### The minimum direct gap, surface energy and electron affinity of films with (10-10) faces that contain nitrogen

Here are 11 films with (10-10) faces that contain nitrogen with their minimum direct gap, surface energy and electron affinity. None of these numbers were measured. They come from r2SCAN calculations run in the unnamed plane-wave code.

| crystal | crystal structure | film | minimum direct gap (eV) | surface energy (J/m²) | electron affinity (eV) |
|---|---|---|---|---|---|
| InN(10-10) | wurtzite | 15.5 Å | 0.3 | 1.45 | 4.93 |
| GaIn5N6(10-10) | P31m | 5.2 Å | 0.5 | 1.63 | 4.65 |
| CdCN2(10-10) | R-3m | 6.1 Å | 0.8 | 0.78 | 4.60 |
| In6PN5(10-10) | P31m | 10.9 Å | 0.7 | 1.38 | 4.47 |
| Sc2InN3(10-10) | P-3m1 | 8.4 Å | 0.5 | 3.04 | 3.32 |
| ScGaN2(10-10) | R-3m | 3.6 Å | 1.6 | 1.86 | 3.28 |
| Mg3N2(10-10) | P6_3/mmc | 6.0 Å | 0.7 | 1.37 | 2.67 |
| AlN(10-10) | wurtzite | 13.6 Å | 3.3 | 2.42 | 2.57 |
| Al5GaN6(10-10) | P31m | 14.1 Å | 3.5 | 2.50 | 2.51 |
| AcN(10-10) | wurtzite | 3.7 Å | 0.8 | 0.75 | 1.53 |
| H4NF(10-10) | P6_3mc | 11.3 Å | 6.5 | 0.20 | 0.70 |

In most cases, the crystal with the larger electron affinity has the smaller minimum direct gap. Not every crystal fits. CdCN2(10-10) has a larger electron affinity than Sc2InN3(10-10), 4.60 eV against 3.32 eV. Yet its minimum direct gap is larger, 0.8 eV against 0.5 eV. Group the crystals by whether they contain indium. The 4 that do have a mean electron affinity of 4.34 eV. The others have 2.55 eV. At the top for electron affinity stands InN(10-10), with 4.93 eV. At the bottom stands H4NF(10-10), with 0.70 eV.